### Distance to the site's neighbours and change in volume per atom for a set of point defects in crystals that contain germanium

The calculations used PET-MAD-S 1.6 in UPET 0.3.1 and cover 8 point defects in crystals that contain germanium. For each, the table gives the distance to the site's neighbours and change in volume per atom.

\begin{tabular}{lrrrr}
\hline
crystal & crystal structure & defect & mean distance to neighbours (Å) & change in volume (\%) \\
\hline
Ge & P6\_3/mmc & 25\% Sb, +1.5\% biaxial strain in the (0001) plane & 2.73 & 15.016 \\
Zr2SiGe & Pmn2\_1 & 25\% Ga & 2.79 & 1.091 \\
Si3Ge3SnC & Pmm2 & N-doped, cell of 32 atoms & 2.15 & 0.923 \\
Si3Ge2Sn & P3m1 & 25\% Pb & 2.65 & 0.880 \\
Si6GeC5 & Cm & 8.33\% Ga & 1.97 & 0.686 \\
Si7Ge3 & Cm & Ga-doped, cell of 30 atoms & 2.40 & 0.581 \\
Nb3Ge & Pm-3n & 12.5\% Ga & 2.89 & 0.096 \\
SiGe15 & Pm & 6.67\% P & 2.44 & -0.234 \\
\hline
\end{tabular}

Of all crystals listed, Ge with 25% Sb has the largest change in volume per atom (15.016 %), while SiGe15 with 6.67% P has the smallest change in volume per atom (-0.234 %). In this table, the change in volume per atom and the distance to the site's neighbours show no clear relation.